### Density and volume per atom of crystals that contain zinc

This table covers 15 crystals that contain zinc. Its columns give the density and volume per atom. The numbers come from MACE-MPA-0 calculations run in MACE 0.3.16. The average atomic mass is given for reference. It follows from the formula of each crystal.

```
crystal	structure	density (g/cm³)	mean atomic mass (u)	volume per atom (Å³)
MgZnS2	Pmc2_1	2.944	38.5	21.7
Zn3CdSe4	Amm2	5.128	78.1	25.3
ZnCdSe2	I-42d	5.207	83.9	26.8
BaCa3Zn2N4	Amm2	4.030	44.4	18.3
ZnIn2	I4/mcm	7.098	98.3	23.0
ZnNi6Ge	P4/mmm	8.920	61.3	11.4
MgZn2Ag	Heusler	6.579	65.7	16.6
Zn2GaAgS4	I-42m	4.273	54.6	21.2
Zn2SiGeN4	P2_1	5.315	35.9	11.2
ZnSiO3	R3c	5.381	28.3	8.7
Na2ZnS2	Ibam	2.696	35.1	21.6
ZnCu2SiTe4	I-4	5.500	91.4	27.6
Mg3ZnO4	Pm	3.448	25.3	12.2
ZnIn2Se4	Aem2	5.079	87.3	28.5
MgZnO2	Pmmn	5.096	30.4	9.9
```

Now compare the volume per atom with the mean atomic mass. Crystals with a larger volume per atom mostly have a higher mean atomic mass as well. This is a tendency, not a strict rule. The trend has exceptions, and Na2ZnS2 and ZnNi6Ge are one example. Na2ZnS2 has a larger volume per atom than ZnNi6Ge (21.6 Å³ versus 11.4 Å³). Still, the mean atomic mass of Na2ZnS2 is lower (35.1 u versus 61.3 u).